Summary of densities of states near the Fermi level for crystals with the cubic Laves structure

For 18 crystals with the cubic Laves structure we calculated the densities of states near the Fermi level with PBE in CP2K. The values are set out in the following table. Relaxed structures from PBEsol served as the starting point for these calculations. Unlike the other columns, the mean atomic mass is fixed by the formula and not calculated.

| crystal | DOS within 0.2 eV of the Fermi level (states/eV per atom) | mean atomic mass (u) |
|---|---|---|
| YAl2 | 0.58 | 47.6 |
| MgCu2 | 0.41 | 50.5 |
| LaAl2 | 0.64 | 64.3 |
| ZrV2 | 1.75 | 64.4 |
| ZrFe2 | 0.69 | 67.6 |
| MgRu2 | 1.30 | 75.5 |
| LaNi2 | 0.57 | 85.4 |
| ZrMo2 | 0.56 | 94.4 |
| LuMn2 | 1.36 | 94.9 |
| LuNi2 | 0.62 | 97.5 |
| LuCo2 | 1.03 | 97.6 |
| YRh2 | 0.56 | 98.2 |
| HfNi2 | 0.65 | 98.6 |
| TaCo2 | 1.33 | 99.6 |
| BaRh2 | 1.33 | 114.4 |
| MgAu2 | 0.41 | 139.4 |
| YIr2 | 0.60 | 157.8 |
| LaPt2 | 0.36 | 176.4 |

In this table there is no clear relationship between density of states near the Fermi level and mean atomic mass. The density of states near the Fermi level ranges from 0.36 states/eV per atom for LaPt2 to 1.75 states/eV per atom for ZrV2.